### Calculated values of formation energy, density of states near the Fermi level and mean nearest-neighbour distance for crystals that contain thorium

The following table holds the formation energy, density of states near the Fermi level and mean nearest-neighbour distance of 7 crystals that contain thorium. Each value was obtained from an r2SCAN+rVV10 calculation in the unnamed code.

```
crystal  structure  formation energy (eV/atom)  DOS within 0.2 eV of the Fermi level (states/eV per atom)  mean nearest-neighbour distance (Å)
Th2Pd       I4/mcm                       -0.52                                                      0.984                                3.055
Th2Au       I4/mcm                       -0.46                                                      1.125                                3.111
ThFe2H2     P6/mmm                       -0.09                                                      0.520                                2.020
Th2Cu       I4/mcm                       -0.09                                                      1.037                                2.997
ThCo2H2     P6/mmm                       -0.17                                                      0.669                                1.934
ThV2H2      P6/mmm                        0.03                                                      0.848                                2.052
ThAu2       P6/mmm                       -0.77                                                      0.543                                2.912
```

Where the mean nearest-neighbour distance is larger, the density of states near the Fermi level is usually higher too. Th2Pd and Th2Cu form an exception. The mean nearest-neighbour distance of Th2Pd (3.055 Å) is larger than that of Th2Cu (2.997 Å). Even so, the density of states near the Fermi level of Th2Pd (0.984 states/eV per atom) is lower than that of Th2Cu (1.037 states/eV per atom). At 1.125 states/eV per atom, the density of states near the Fermi level of Th2Au is the highest in the table. At the other end stands ThFe2H2, with 0.520 states/eV per atom.